**Results for crystals that contain bromine: Fermi velocity and formation energy**

The table lists the Fermi velocity and formation energy of 10 crystals that contain bromine. All values come from calculations with PBE in GPAW 26.7.0.

```json
[
  {"crystal": "Fe2PBr", "structure": "R3m", "mean Fermi velocity (×10⁵ m/s)": 1.29, "formation energy (eV/atom)": 0.117},
  {"crystal": "Ti2BrN", "structure": "P-6m2", "mean Fermi velocity (×10⁵ m/s)": 2.52, "formation energy (eV/atom)": -0.786},
  {"crystal": "ZrMoPBr", "structure": "Pmm2", "mean Fermi velocity (×10⁵ m/s)": 4.16, "formation energy (eV/atom)": -0.602},
  {"crystal": "VBrO2", "structure": "P4/mmm", "mean Fermi velocity (×10⁵ m/s)": 2.81, "formation energy (eV/atom)": -1.558},
  {"crystal": "ZrRuPBr", "structure": "Pmm2", "mean Fermi velocity (×10⁵ m/s)": 4.83, "formation energy (eV/atom)": -0.696},
  {"crystal": "Cu2PBr", "structure": "R3m", "mean Fermi velocity (×10⁵ m/s)": 4.28, "formation energy (eV/atom)": -0.022},
  {"crystal": "Ni2PBr", "structure": "R3m", "mean Fermi velocity (×10⁵ m/s)": 2.77, "formation energy (eV/atom)": -0.042},
  {"crystal": "Cd2AsBr", "structure": "R-3m", "mean Fermi velocity (×10⁵ m/s)": 5.71, "formation energy (eV/atom)": -0.320},
  {"crystal": "Cu2BrN", "structure": "P3m1", "mean Fermi velocity (×10⁵ m/s)": 2.10, "formation energy (eV/atom)": 0.456},
  {"crystal": "Hg2PBr", "structure": "R-3m", "mean Fermi velocity (×10⁵ m/s)": 6.19, "formation energy (eV/atom)": -0.012}
]
```

At 6.19 ×10⁵ m/s, the Fermi velocity of Hg2PBr is the highest in the table. The lowest Fermi velocity belongs to Fe2PBr, with 1.29 ×10⁵ m/s. No clear pattern connects the Fermi velocities in this table with the formation energies. The Fermi velocity hardly differs between VBrO2 and Ni2PBr, at 2.81 ×10⁵ m/s and 2.77 ×10⁵ m/s, while the formation energy differs clearly, at -1.558 eV/atom and -0.042 eV/atom.